For 10 crystals of space group P6_3/mmc that contain nitrogen, the elastic constant C11, elastic constant C33 and lattice parameter a were calculated with SevenNet-l3i5. The calculations were done in SevenNet 0.13.0. The table shows the results.

```
crystal	C11 (GPa)	C33 (GPa)	a (Å)
GaWN2	558	682	2.93
Ti3AlN2	334	346	3.00
TiMnN2	430	357	2.95
Zr4AlN3	296	293	3.25
Ti3GaN2	342	383	3.00
Ti3InN2	305	329	3.07
Hf2SN2	267	246	3.59
MgTiN2	336	445	2.99
TiMoN2	395	585	2.89
Hf4AlN3	263	271	3.22
```

Hf2SN2 has a lattice parameter a of 3.59 Å. This is the largest lattice parameter a in the table. TiMoN2 has the smallest lattice parameter a, at 2.89 Å. In most cases, a higher elastic constant C33 goes with a smaller lattice parameter a. The trend does not hold for GaWN2 and TiMoN2. GaWN2 has an elastic constant C33 of 682 GPa, while TiMoN2 has 585 GPa. However, GaWN2 has a lattice parameter a of 2.93 Å, which is larger than the 2.89 Å of TiMoN2.